# Computed density of states near the Fermi level and maximum atomic spin moment, point defects in crystals that contain platinum

This data set lists the density of states near the Fermi level and maximum atomic spin moment of 6 point defects in crystals that contain platinum. All values were calculated with LDA in SIESTA. Before these calculations, all geometries had been optimised using PBEsol.

| crystal | crystal structure | defect | DOS within 0.4 eV of the Fermi level (states/eV per atom) | max. spin moment of an atom (μB) |
|---|---|---|---|---|
| CoPt | P4/mmm | 12.5% Ir | 1.4 | 1.7 |
| FeNi6Pt | P4/mmm | Fe vacancy, cell of 31 atoms | 1.3 | 2.8 |
| Co2Pt | CdI2 type | 25% Cu | 1.0 | 1.7 |
| Fe4CoNiPt2 | Cm | 25% Ag | 0.9 | 2.7 |
| CoPtO2 | R-3m | 25% Cu | 0.6 | 0.5 |
| MnPtSb | P4_2/mmc | 25% Cu | 0.5 | 4.0 |

Of the crystals listed, MnPtSb with 25% Cu has the lowest density of states near the Fermi level (0.5 states/eV per atom) and CoPt with 12.5% Ir the highest (1.4 states/eV per atom). There is no discernible trend connecting density of states near the Fermi level with maximum atomic spin moment in this set.